## Results for films with (11-20) faces: electron affinity and surface energy

This memo covers 13 films with (11-20) faces. For each, electron affinity and surface energy were calculated with PBEsol, using GPAW 26.7.0.

| crystal | crystal structure | film | electron affinity (eV) | surface energy (J/m²) |
|---|---|---|---|---|
| Cd2AsCl(11-20) | R3m | 6.6 Å | 4.01 | 0.195 |
| ZnHgTeSe(11-20) | P3m1 | 4.3 Å | 3.64 | 0.198 |
| Cs2PtC2(11-20) | P-3m1 | 8.4 Å | 1.56 | 0.319 |
| SrPbF4(11-20) | R-3m | 4.1 Å | 1.46 | 0.332 |
| In3AsPN(11-20) | P3m1 | 4.0 Å | 3.84 | 0.397 |
| AlInSbP(11-20) | R3m | 4.2 Å | 3.74 | 0.402 |
| AlInSe3(11-20) | R3c | 13.3 Å | 5.07 | 0.415 |
| MgZn2S3(11-20) | P3m1 | 3.9 Å | 3.29 | 0.439 |
| CdS(11-20) | NiAs type | 11.5 Å | 5.03 | 0.460 |
| BiSb3(11-20) | R3m | 6.6 Å | 4.42 | 0.499 |
| GaInAs2(11-20) | R3m | 6.2 Å | 4.71 | 0.616 |
| CsLuS2(11-20) | R-3m | 5.9 Å | 2.14 | 0.660 |
| CaLi4MgSi2(11-20) | R3m | 6.7 Å | 3.30 | 0.756 |

Knowing the electron affinity of a crystal in this table does not help predict its surface energy. Compare MgZn2S3(11-20) and CaLi4MgSi2(11-20). Electron affinity: 3.29 eV and 3.30 eV, almost equal. Surface energy: 0.439 J/m² and 0.756 J/m², clearly apart. The surface energy ranges from 0.195 J/m² for Cd2AsCl(11-20) to 0.756 J/m² for CaLi4MgSi2(11-20).